# Table of Young's modulus and mean nearest-neighbour distance for crystals that contain tantalum

We list 9 crystals that contain tantalum in the table below. Each row shows the Young's modulus and mean nearest-neighbour distance of one crystal. These values were computed with MACE-MPA-0+D3(BJ) in MACE.

| crystal | structure | Young's modulus (GPa) | mean nearest-neighbour distance (Å) |
|---|---|---|---|
| Li2TaVO6 | R-3 | 246.60 | 1.919 |
| Ba2ScTaO6 | P4/mmm | 239.16 | 2.195 |
| TaSbO5 | Amm2 | 209.62 | 1.940 |
| TaNbSb2 | Imm2 | 201.93 | 2.778 |
| NaLiTa2O6 | R3 | 195.73 | 1.988 |
| TaNbAl2O8 | Cm | 193.35 | 1.877 |
| TaNb3Sb4 | Fdd2 | 192.88 | 2.779 |
| SrLi2TaNbO7 | P4/mmm | 181.79 | 2.048 |
| LaYTaNbO8 | C2 | 160.96 | 1.987 |

Among these crystals, the mean nearest-neighbour distance is largest for TaNb3Sb4 (2.779 Å). It is smallest for TaNbAl2O8 (1.877 Å). Sorting these crystals by Young's modulus gives no clear pattern in the mean nearest-neighbour distance. The Young's modulus is almost equal for NaLiTa2O6 (195.73 GPa) and TaNb3Sb4 (192.88 GPa). The mean nearest-neighbour distance is not. It is 1.988 Å for NaLiTa2O6 and 2.779 Å for TaNb3Sb4.